Formation energies of crystals that contain niobium

Calculations with rev-vdW-DF2 in Quantum ESPRESSO 7.5 supply the formation energies of 15 crystals that contain niobium, which the following table sets side by side. We take the mean atomic mass straight from each formula rather than from the calculations.

```json
[
  {"crystal": "NbAlF8", "structure": "Amm2", "formation energy (eV/atom)": -3.23, "mean atomic mass (u)": 27},
  {"crystal": "NbS2", "structure": "CdI2 type", "formation energy (eV/atom)": -1.18, "mean atomic mass (u)": 52},
  {"crystal": "ZrHfNbSe6", "structure": "P3m1", "formation energy (eV/atom)": -1.16, "mean atomic mass (u)": 93},
  {"crystal": "NbWMo2S8", "structure": "Pmm2", "formation energy (eV/atom)": -1.06, "mean atomic mass (u)": 60},
  {"crystal": "Nb2TeS3", "structure": "P3m1", "formation energy (eV/atom)": -1.00, "mean atomic mass (u)": 68},
  {"crystal": "Nb3MoSe8", "structure": "Pmm2", "formation energy (eV/atom)": -0.83, "mean atomic mass (u)": 84},
  {"crystal": "TiNb2MoSe8", "structure": "Pmm2", "formation energy (eV/atom)": -0.83, "mean atomic mass (u)": 80},
  {"crystal": "NbTeSe", "structure": "P-6m2", "formation energy (eV/atom)": -0.64, "mean atomic mass (u)": 100},
  {"crystal": "NbW3Se8", "structure": "Pmm2", "formation energy (eV/atom)": -0.63, "mean atomic mass (u)": 106},
  {"crystal": "NbSn4Se2S8", "structure": "P3m1", "formation energy (eV/atom)": -0.56, "mean atomic mass (u)": 65},
  {"crystal": "NbBiCl", "structure": "P3m1", "formation energy (eV/atom)": -0.51, "mean atomic mass (u)": 112},
  {"crystal": "NbWTe3S", "structure": "P3m1", "formation energy (eV/atom)": -0.37, "mean atomic mass (u)": 115},
  {"crystal": "Nb2WMoTe8", "structure": "Pmm2", "formation energy (eV/atom)": -0.27, "mean atomic mass (u)": 124},
  {"crystal": "NbW3Te8", "structure": "Pmm2", "formation energy (eV/atom)": -0.12, "mean atomic mass (u)": 139},
  {"crystal": "NbGe2AsTe5", "structure": "P3m1", "formation energy (eV/atom)": -0.08, "mean atomic mass (u)": 106}
]
```

- Where the mean atomic mass is higher, the formation energy tends to be higher too.
- Compare ZrHfNbSe6 with NbSn4Se2S8. The mean atomic mass is higher for ZrHfNbSe6, 93 u against 65 u, and still the formation energy of ZrHfNbSe6 is lower: −1.16 eV/atom against −0.56 eV/atom.
- NbWTe3S likewise defies the tendency when set against NbGe2AsTe5. Its mean atomic mass reaches 115 u, while NbGe2AsTe5 stops at 106 u. Yet the formation energy of NbWTe3S, −0.37 eV/atom, is lower than that of NbGe2AsTe5, −0.08 eV/atom.